Maximum gap near the Fermi level and distance to the site's neighbours in antimony-doped crystals, computed values

We ran r2SCAN calculations in VASP 6.6.1 for 9 antimony-doped crystals. The table shows the resulting maximum gap near the Fermi level and distance to the site's neighbours.

```
crystal    crystal structure                             defect  max. gap near the Fermi level (eV)  mean distance to neighbours (Å)
Mg2Si           antifluorite         Sb-doped, cell of 48 atoms                               0.385                           2.9045
AlAgS2                 I-42d         Sb-doped, cell of 32 atoms                               1.113                           2.6510
Si7Ge                   P3m1         Sb-doped, cell of 32 atoms                               0.474                           2.5585
P                          –  Sb-doped, sheet, cell of 32 atoms                               2.011                           2.5450
CoAsS                  P2_13         Sb-doped, cell of 24 atoms                               0.999                           2.4349
Si5SnC6                   Cm         Sb-doped, cell of 24 atoms                               1.254                           2.0823
SnO2                       –  Sb-doped, sheet, cell of 36 atoms                               2.993                           2.0741
Si3Ge3N8                  Pm         Sb-doped, cell of 28 atoms                               1.634                           2.0275
Zr2HfTiO8                I-4         Sb-doped, cell of 48 atoms                               2.586                           2.0153
```

Of all crystals in the table, Sb-doped SnO2 has the largest maximum gap near the Fermi level (2.993 eV). Sb-doped Mg2Si has the smallest maximum gap near the Fermi level (0.385 eV). Compare the maximum gap near the Fermi level and distance to the site's neighbours columns. Mostly, where the maximum gap near the Fermi level is larger, the distance to the site's neighbours is smaller. Not all crystals follow it. Sb-doped P has a larger maximum gap near the Fermi level than Sb-doped Si5SnC6, 2.011 eV versus 1.254 eV. Its distance to the site's neighbours, however, is larger: 2.5450 Å versus 2.0823 Å.